A table of crystals that contain antimony with their bulk modulus, Debye temperature and elastic constant C11

In the table, 14 crystals that contain antimony appear with their bulk modulus, Debye temperature and elastic constant C11. Each value was calculated with SevenNet-0 in SevenNet 0.13.0.

| crystal | structure | bulk modulus (GPa) | elastic Debye temperature (K) | C11 (GPa) |
|---|---|---|---|---|
| In7Au4Sb | R3m | 46.9 | 92 | 56 |
| Al2Ga3Sb2As3 | I-4m2 | 50.4 | 234 | 80 |
| ScFeBiSbO6 | R3 | 51.9 | 303 | 134 |
| La4BiSb | I4mm | 52.3 | 148 | 63 |
| Ga4SbAsP2 | P-42m | 60.8 | 270 | 86 |
| Al7Sb2As2P3 | R3m | 66.3 | 319 | 109 |
| InCu2Sb | P-6m2 | 75.2 | 178 | 93 |
| YNiSb | half-Heusler | 92.1 | 260 | 154 |
| ScNiSb | half-Heusler | 96.5 | 274 | 141 |
| LiYRhSb | F-43m | 110.5 | 223 | 122 |
| TiCoSb | half-Heusler | 112.3 | 276 | 166 |
| MgSb2O6 | P-42_1m | 147.2 | 526 | 206 |
| Ti2Sb2O7 | Fd-3m | 167.0 | 494 | 271 |
| Ta3Sb | Pm-3n | 218.9 | 290 | 327 |

The elastic constant C11 was highest for Ta3Sb and lowest for In7Au4Sb, with values of 327 GPa and 56 GPa. Crystals with a higher elastic constant C11 mostly had a higher bulk modulus as well, though the tendency was not strict.

Comparing ScFeBiSbO6 with InCu2Sb gave a counterexample. The elastic constant C11 of ScFeBiSbO6, 134 GPa, was higher than that of InCu2Sb, 93 GPa, whereas its bulk modulus, 51.9 GPa, was lower than the 75.2 GPa found for InCu2Sb. Taking only the 3 crystals that contain oxygen, we obtained a mean elastic constant C11 of 204 GPa, compared with 127 GPa for all others.